## Comparing transverse speed of sound and longitudinal speed of sound across crystals of three elements

For 8 crystals of three elements, we compute the transverse speed of sound and longitudinal speed of sound with PET-OMat-S, using UPET, and collect the results in the table below.

```
crystal          structure  transverse speed of sound (km/s)  longitudinal speed of sound (km/s)
CsSnCl3   cubic perovskite                              1.67                               3.223
PdRuSi4               R-3m                              1.75                               5.478
CrGeTe2              P-3m1                              1.98                               3.722
Fe2CoPd3              Amm2                              2.16                               4.541
TiWSi2                R-3m                              2.49                               5.155
ThAl8Pd4            I4/mmm                              3.11                               5.573
TiNiSi2             P4/mmm                              3.13                               6.356
Hf3VN4                Imm2                              3.39                               6.071
```

Crystals with a higher longitudinal speed of sound tend to have a higher transverse speed of sound as well. PdRuSi4 does not follow this trend. Its longitudinal speed of sound is higher than that of Fe2CoPd3 (5.478 km/s against 4.541 km/s), but its transverse speed of sound is lower (1.75 km/s against 2.16 km/s).